## Calculated transverse speed of sound and minimum optical phonon frequency across crystals that contain nickel

Here are 9 crystals that contain nickel with their transverse speed of sound and minimum optical phonon frequency. None of these numbers were measured. They come from EAM calculations run in LAMMPS.

| crystal | structure | transverse speed of sound (km/s) | min. optical phonon at Γ (cm⁻¹) |
|---|---|---|---|
| Fe2Ni5 | C2/m | 3.7 | 158.2 |
| NiMo2 | I4/mcm | 3.6 | 152.0 |
| FeCo2Ni | P4mm | 2.6 | 148.1 |
| Fe2Co3Ni2Pd | Pmm2 | 2.4 | 124.3 |
| NiCuAgPd | Cm | 1.9 | 90.0 |
| NiCu2Pt | Pmm2 | 2.1 | 85.0 |
| Ni2PdPt | Pmm2 | 1.7 | 84.1 |
| NiCu2Ag | R3m | 1.8 | 53.6 |
| NiCu3Pt2 | Cm | 1.9 | 53.3 |

- At the top for transverse speed of sound stands Fe2Ni5, with 3.7 km/s. At the bottom stands Ni2PdPt, with 1.7 km/s.
- As a rule, the transverse speed of sound goes up with the minimum optical phonon frequency. It is a tendency, not a law.
- Not every crystal fits. Ni2PdPt has a higher minimum optical phonon frequency than NiCu3Pt2, 84.1 cm⁻¹ against 53.3 cm⁻¹. Yet its transverse speed of sound is lower, 1.7 km/s against 1.9 km/s.